### A table of surface energy and mean nearest-neighbour distance for films with (001) faces that contain antimony

VASP calculations at the PBEsol level supplied the surface energy and mean nearest-neighbour distance of the 14 films with (001) faces that contain antimony collected here.

```
crystal	crystal structure	film	surface energy (J/m²)	mean nearest-neighbour distance (Å)
LaSb(001)	rock salt	9.7 Å	0.58	3.183
NaSb(001)	P2_1/c	11.0 Å	0.23	3.024
BiSb(001)	P2/m	6.4 Å	0.27	2.896
MgSb2(001)	P2_1/m	8.4 Å	0.46	2.874
ZnSnSb2(001)	P-4m2	9.4 Å	0.21	2.849
KSbS2(001)	C2/c	5.8 Å	0.18	2.594
PdSbSe(001)	P2_13	9.5 Å	0.57	2.561
Na3SbS4(001)	I-43m	10.7 Å	0.27	2.556
RuSbTe(001)	P2_1/c	12.1 Å	1.09	2.554
Ni2PdSb4(001)	C2/m	10.6 Å	0.64	2.553
Ni3Sn2Sb2(001)	C2/m	10.2 Å	0.87	2.542
RhSbS(001)	P2_13	9.0 Å	1.15	2.383
NiSbS(001)	P2_13	5.9 Å	0.66	2.318
CoSbS(001)	Pbca	17.3 Å	0.88	2.273
```

No other crystal in the table reaches the mean nearest-neighbour distance of LaSb(001), 3.183 Å, and none falls below that of CoSbS(001), 2.273 Å. In most rows, mean nearest-neighbour distance and surface energy pull in opposite directions: a larger mean nearest-neighbour distance usually comes with a lower surface energy.

One pair that goes against it is LaSb(001) and KSbS2(001). Although LaSb(001) has the larger mean nearest-neighbour distance, 3.183 Å compared with 2.594 Å, its surface energy of 0.58 J/m² is higher than the 0.18 J/m² of KSbS2(001). RuSbTe(001) and NiSbS(001) break the pattern as well. At 2.554 Å, RuSbTe(001) has the larger mean nearest-neighbour distance of the two, compared with 2.318 Å for NiSbS(001), and its surface energy is nevertheless higher, at 1.09 J/m² against 0.66 J/m². Na3SbS4(001) and Ni3Sn2Sb2(001) have nearly the same mean nearest-neighbour distance, 2.556 Å and 2.542 Å, yet their surface energies differ clearly: 0.27 J/m² against 0.87 J/m².